For 8 films with (001) faces, the table gives electron affinity, minimum direct gap and ionisation energy. The values come from HSEsol calculations that I run in VASP. The geometries are those relaxed with r2SCAN, a separate step with another method.

| crystal | crystal structure | film | electron affinity (eV) | minimum direct gap (eV) | ionisation energy (eV) |
|---|---|---|---|---|---|
| Ta2O5(001) | C2/c | 13.4 Å | 5.4 | 4.3 | 9.550 |
| TiO2(001) | Pnma | 4.5 Å | 3.8 | 3.6 | 7.434 |
| BeO(001) | P4_2/mnm | 8.1 Å | 1.3 | 7.0 | 8.286 |
| ScGaO3(001) | Pnma | 10.0 Å | 3.1 | 4.4 | 7.487 |
| MgTe(001) | rock salt | 9.0 Å | 4.4 | 2.0 | 5.523 |
| CaTiO3(001) | Pnma | 10.7 Å | 3.0 | 4.2 | 7.224 |
| YWN3(001) | C2/c | 11.6 Å | 3.7 | 2.6 | 6.285 |
| YbS(001) | rock salt | 17.0 Å | 3.0 | 2.7 | 5.693 |

The minimum direct gap is largest for BeO(001), at 7.0 eV, and smallest for MgTe(001), at 2.0 eV. I see a tendency for the minimum direct gap to be larger in crystals whose ionisation energy is higher. Against this tendency, Ta2O5(001) has a higher ionisation energy than BeO(001) (9.550 eV against 8.286 eV) and yet a smaller minimum direct gap (4.3 eV against 7.0 eV). Averaged over the crystals that contain oxygen, 5 in all, the minimum direct gap is 4.7 eV. For the rest it is 2.4 eV.